**Calculated band gaps for crystals of space group P-4m2**

Using Elk and WC, the band gaps were calculated for 10 crystals of space group P-4m2, as listed in the table below. The structures used here come from an earlier relaxation with r2SCAN. The column for the mean atomic mass is taken from the formula rather than from the calculations. Whether all of these crystals can be made is not something these calculations show. A few of them exist only on paper.

```
crystal      mean atomic mass (u)  band gap (eV)
GaAlP2                         40           1.47
InAlN2                         42           1.09
ZrTiCo2P2                      53           1.15
YCuS2                          54           1.20
WSiC2                          59           0.00
ZrTiCo2As2                     68           1.11
WGeC2                          70           0.00
ZrTiCo2Sb2                     83           0.99
In3AgAs2Se2                    95           0.00
ZrTiCo2Bi2                    112           0.92
```

In the series ZrTiCo2P2 1.15 eV, ZrTiCo2As2 1.11 eV, ZrTiCo2Sb2 0.99 eV, ZrTiCo2Bi2 0.92 eV, only one element changes, moving down its group, and the band gap goes down at every step. The band gap mostly falls as the mean atomic mass rises. ZrTiCo2Sb2 does not fit this tendency. Its mean atomic mass is higher than that of WSiC2 (83 u against 59 u), yet its band gap is larger (0.99 eV against 0.00 eV).